Computed density, elastic constant C44, Debye temperature and elastic constant C13 of selected crystals that contain tungsten

This table holds calculated density, elastic constant C44, Debye temperature and elastic constant C13 for 10 crystals that contain tungsten. The calculations were done in UPET at the PET-OMAD-S level.

<table>
<tr><th>crystal</th><th>density (g/cm³)</th><th>C44 (GPa)</th><th>elastic Debye temperature (K)</th><th>C13 (GPa)</th></tr>
<tr><td>Ti4W5 (P-3m1)</td><td>13.140</td><td>28.02</td><td>219.5</td><td>157.40</td></tr>
<tr><td>TaW6Mo (R-3m)</td><td>18.060</td><td>107.74</td><td>326.1</td><td>201.25</td></tr>
<tr><td>TaNb2WC2 (P3m1)</td><td>11.914</td><td>56.16</td><td>377.2</td><td>149.58</td></tr>
<tr><td>WSn2 (P6_222)</td><td>12.201</td><td>57.28</td><td>295.2</td><td>99.70</td></tr>
<tr><td>ZrWC (P3m1)</td><td>11.307</td><td>59.27</td><td>359.8</td><td>138.49</td></tr>
<tr><td>Ti2WN3 (I4/mmm)</td><td>9.345</td><td>76.18</td><td>574.0</td><td>136.03</td></tr>
<tr><td>W2Ge (I4/mmm)</td><td>16.090</td><td>85.08</td><td>307.4</td><td>206.20</td></tr>
<tr><td>W3Si4 (I4/mmm)</td><td>11.512</td><td>184.18</td><td>503.0</td><td>136.24</td></tr>
<tr><td>SrWSe4 (I4_1/a)</td><td>5.691</td><td>11.91</td><td>140.3</td><td>25.70</td></tr>
<tr><td>Mg6WSO12 (R-3)</td><td>4.525</td><td>81.28</td><td>632.1</td><td>100.69</td></tr>
</table>

In most cases, the crystals with a higher density are also those with a higher elastic constant C13. Compare WSn2 with ZrWC. The density of WSn2 is higher (12.201 g/cm³ against 11.307 g/cm³), while its elastic constant C13 is lower (99.70 GPa against 138.49 GPa), contrary to the tendency.